## Computed density and net spin moment per atom for crystals that contain oxygen

This table covers 9 crystals that contain oxygen. For each it gives density and net spin moment per atom, as calculated with PBEsol using VASP 6.6.1.

<table>
<tr><th>crystal</th><th>structure</th><th>density (g/cm³)</th><th>net moment per atom (μB)</th></tr>
<tr><td>Ta2CuO6</td><td>P4_2/mnm</td><td>8.48</td><td>0.1</td></tr>
<tr><td>V2SnPbO6</td><td>Fm-3m</td><td>7.70</td><td>0.1</td></tr>
<tr><td>VAl6GaO12</td><td>R3</td><td>4.43</td><td>0.1</td></tr>
<tr><td>Ca2FeCuO4</td><td>P4/mmm</td><td>4.74</td><td>0.4</td></tr>
<tr><td>Na2Ta3MnO8</td><td>R3m</td><td>7.39</td><td>0.2</td></tr>
<tr><td>CaLu2CrO6</td><td>R-3</td><td>7.22</td><td>0.2</td></tr>
<tr><td>Mn2CoO3</td><td>Immm</td><td>6.19</td><td>1.9</td></tr>
<tr><td>ZrTiCoNiO6</td><td>R3</td><td>5.59</td><td>0.5</td></tr>
<tr><td>Mn3CrAgO8</td><td>C2/m</td><td>4.75</td><td>0.0</td></tr>
</table>

At 1.9 μB, the net spin moment per atom of Mn2CoO3 is the largest here. The net spin moment per atom of Mn3CrAgO8, 0.0 μB, is the smallest. The density and the net spin moment per atom show no clear relation here.